For 8 crystals of space group P2_1, the table gives the band gaps. These are calculated values, obtained with PW91 in SIESTA. The geometries used here come from an earlier relaxation with PBEsol, not with the method that produced the tabulated values. The mean atomic mass is not a calculated result. It follows directly from the chemical formula. Expect measured band gaps to be somewhat larger, since PW91 usually gives smaller ones.

| crystal | band gap (eV) | mean atomic mass (u) |
|---|---|---|
| CoNiSi2 | 0.000 | 43 |
| Pt2TeSeS2 | 0.995 | 110 |
| Pd2TeSeS2 | 0.665 | 81 |
| SiGeO4 | 3.890 | 27 |
| ZrHfO4 | 4.026 | 56 |
| FeMoSi2 | 0.000 | 52 |
| Pd2SiGe | 0.000 | 78 |
| CoIrSi2 | 0.000 | 77 |

If you sort the entries by mean atomic mass, the band gap does not follow any clear pattern.